### The formation energy, Debye temperature, elastic constant C44 and longitudinal speed of sound of crystals of three elements

The following table gives the formation energy, Debye temperature, elastic constant C44 and longitudinal speed of sound of 11 crystals of three elements. Every value in it was calculated with PET-MAD-S 1.6 in UPET.

```
crystal             formation energy (eV/atom)  elastic Debye temperature (K)  C44 (GPa)  longitudinal speed of sound (km/s)
Hf5CN4 (R-3m)                            −1.78                            471        179                               5.542
TaWGe (P3m1)                              0.25                            291         88                               4.384
LuB2C2 (P4/mbm)                          −0.54                            566         68                               6.329
Cu4PdSn (F-43m)                          −0.06                            272         43                               4.195
Y5Si3Ge (P6_3/mcm)                       −0.77                            344         42                               5.050
CaMgS2 (P4/mmm)                          −2.02                            508         40                               7.059
YAgS2 (P-42_1m)                          −1.60                            307         31                               4.816
Sr2AsBr (R-3m)                           −1.91                            224         20                               3.692
Sr2HfSe4 (I4/mmm)                        −1.88                            234         20                               4.018
In2CS (P3m1)                              0.09                            291         17                               4.571
CdHgS2 (P3m1)                            −0.53                            171         11                               3.528
```

Where the longitudinal speed of sound is higher, the Debye temperature is mostly higher as well. Compare CaMgS2 and LuB2C2. The longitudinal speed of sound is 7.059 km/s for CaMgS2 and 6.329 km/s for LuB2C2, the Debye temperature 508 K and 566 K. Here the crystal with the higher longitudinal speed of sound has the lower Debye temperature, contrary to the trend. The longitudinal speed of sound ranges from 3.528 km/s for CdHgS2 up to 7.059 km/s for CaMgS2.